# Volume per atom and minimum optical phonon frequency across crystals of four elements

For 9 crystals of four elements, volume per atom and minimum optical phonon frequency were calculated with revPBE, using SIESTA. The results are tabulated below.

| crystal | structure | volume per atom (Å³) | min. optical phonon at Γ (cm⁻¹) |
|---|---|---|---|
| ScAlGa2N4 | P-42m | 12.4 | 179.9 |
| Ni3Pd2RuSi3 | Amm2 | 12.9 | 95.5 |
| ScAlIn2O4 | P-3m1 | 13.8 | 34.0 |
| LuNiPtSi2 | I4mm | 16.3 | 86.2 |
| Zr2InNiAu | Cmmm | 19.4 | 67.0 |
| Na2YAuF6 | Fm-3m | 19.8 | −153.3 |
| CdHgSeS | R3m | 28.4 | 30.2 |
| CdHgSeS | Pmm2 | 29.4 | 29.1 |
| GaInSbAs | R3m | 31.4 | 43.2 |

The highest minimum optical phonon frequency in the table belongs to ScAlGa2N4 (179.9 cm⁻¹), the lowest to Na2YAuF6 (−153.3 cm⁻¹). As a rule, the minimum optical phonon frequency is lower in crystals whose volume per atom is larger. GaInSbAs and Na2YAuF6 break the pattern. Volume per atom: 31.4 Å³ for GaInSbAs, 19.8 Å³ for Na2YAuF6. Minimum optical phonon frequency: 43.2 cm⁻¹ for GaInSbAs, −153.3 cm⁻¹ for Na2YAuF6, so the minimum optical phonon frequency of GaInSbAs is higher. The same break in the trend shows for Zr2InNiAu and ScAlIn2O4. The volume per atom of Zr2InNiAu is larger, 19.4 Å³ against 13.8 Å³, while its minimum optical phonon frequency (67.0 cm⁻¹) is higher than that of ScAlIn2O4 (34.0 cm⁻¹). Phonon table: any negative frequency listed is an imaginary one and shows that this form of the structure is not stable.